The table below lists the formation energy and mean nearest-neighbour distance of 10 crystals of space group R3m that contain oxygen, as calculated with SevenNet-0 in SevenNet. The mean atomic mass requires no calculation of the kind described above, since it is fixed by the formula.

| crystal | mean atomic mass (u) | formation energy (eV/atom) | mean nearest-neighbour distance (Å) |
|---|---|---|---|
| Zr2HfTiO8 | 44.7 | −3.237 | 2.145 |
| ZrHf2TiO8 | 52.0 | −3.288 | 2.144 |
| CaZr2PbO6 | 52.6 | −2.806 | 2.121 |
| Ba3LaTa3O12 | 67.7 | −3.088 | 2.110 |
| ZrHf2SiO8 | 50.4 | −2.969 | 2.055 |
| Zn3Cd2O5 | 50.1 | −1.250 | 2.037 |
| GaInGeO4 | 45.9 | −1.467 | 2.027 |
| Zn4GeO5 | 41.4 | −1.314 | 2.009 |
| ScZnGaO4 | 34.9 | −2.371 | 1.990 |
| Ca3AsPO8 | 27.2 | −2.575 | 1.787 |

The highest formation energy in the table belongs to Zn3Cd2O5 (−1.250 eV/atom), the lowest to ZrHf2TiO8 (−3.288 eV/atom). A general tendency may be observed here: the larger the mean nearest-neighbour distance, the lower, as a rule, the formation energy. The tendency does not hold in every case. Compare Zn3Cd2O5 and Ca3AsPO8: the former has the larger mean nearest-neighbour distance (2.037 Å against 1.787 Å), but its formation energy is higher (−1.250 eV/atom against −2.575 eV/atom). The mean formation energy is −1.645 eV/atom among the 3 crystals that contain zinc and −2.776 eV/atom among the rest.